### A data brief on crystals of space group I-4m2: band gap and effective hole mass

For 7 crystals of space group I-4m2, the band gap and effective hole mass were calculated with PBEsol, using VASP, and are listed in the table. Mean atomic masses are derived from the formulas and are not outputs of the calculations.

| crystal | band gap (eV) | hole mass (mₑ) | mean atomic mass (u) |
|---|---|---|---|
| TaSbO4 | 0.57 | 0.588 | 61 |
| Al3Ga2In2As7 | 0.69 | 0.117 | 70 |
| La3Ti2N3O4 | 0.93 | 0.566 | 52 |
| B3AsP2 | 0.96 | 0.260 | 28 |
| YNbO4 | 1.90 | 2.801 | 41 |
| YNbSiGeO8 | 2.92 | 2.896 | 34 |
| NbAlSi2O8 | 3.17 | 1.855 | 25 |

On the whole, the band gap and the mean atomic mass move in opposite directions: a larger band gap mostly goes with a lower mean atomic mass. One exception is Al3Ga2In2As7. Its band gap of 0.69 eV is larger than the 0.57 eV of TaSbO4, but its mean atomic mass, 70 u, is higher than that of TaSbO4, 61 u. At 3.17 eV, the band gap of NbAlSi2O8 is the largest in the set. At the other end is TaSbO4, with 0.57 eV.